Using MACE 0.3.16, I obtained the elastic constant C44, shear modulus and bulk modulus of 18 crystals of two elements at the MACE-MPA-0 level. These calculated values are listed in the table. The mean atomic mass column requires no calculation, as it is determined by the formula of each crystal.

| crystal | structure | mean atomic mass (u) | C44 (GPa) | shear modulus (GPa) | bulk modulus (GPa) |
|---|---|---|---|---|---|
| HfIr | P4/mmm | 185.36 | 64.91 | 40 | 176.48 |
| CuAu7 | Fm-3m | 180.29 | 30.49 | 22 | 132.81 |
| SrHg | CsCl type | 144.11 | 18.30 | 17 | 26.76 |
| WP | WC type | 107.41 | 160.07 | 132 | 312.31 |
| CuAg7 | Fm-3m | 102.33 | 43.22 | 28 | 86.55 |
| PtGe4 | P4/nbm | 97.12 | 22.91 | 23 | 80.09 |
| CuI | zinc blende | 95.22 | 19.34 | 14 | 38.23 |
| TiAg3 | P4/mmm | 92.87 | 44.72 | 26 | 90.39 |
| Ni3Pd4 | R-3m | 85.97 | 59.03 | 64 | 170.32 |
| TiMo2 | CdI2 type | 79.92 | 99.24 | 74 | 210.20 |
| GeSe2 | I-42d | 76.86 | 17.08 | 11 | 18.16 |
| Co5Ru3 | P3m1 | 74.73 | 94.82 | 117 | 216.11 |
| Ti2In | P6_3/mmc | 70.18 | 51.82 | 58 | 116.47 |
| SrCl2 | fluorite | 52.84 | 8.46 | 14 | 37.11 |
| AlAs | rock salt | 50.95 | 30.57 | 38 | 81.99 |
| Y2O3 | Ia-3 | 45.16 | 68.34 | 63 | 136.67 |
| V2O3 | R-3c | 29.98 | 66.57 | 62 | 189.61 |
| BaLi5 | P6/mmm | 28.67 | 8.46 | 7 | 11.59 |

- Of the crystals in the table, WP has the highest shear modulus, 132 GPa, and BaLi5 has the lowest, 7 GPa.
- I observe a general tendency for the shear modulus to be higher in crystals whose elastic constant C44 is higher, with some exceptions.
- I find a departure from this tendency in TiAg3 and AlAs. The elastic constant C44 is 44.72 GPa for TiAg3 and 30.57 GPa for AlAs, so it is higher for TiAg3, yet the shear modulus of TiAg3, 26 GPa, is lower than the 38 GPa of AlAs.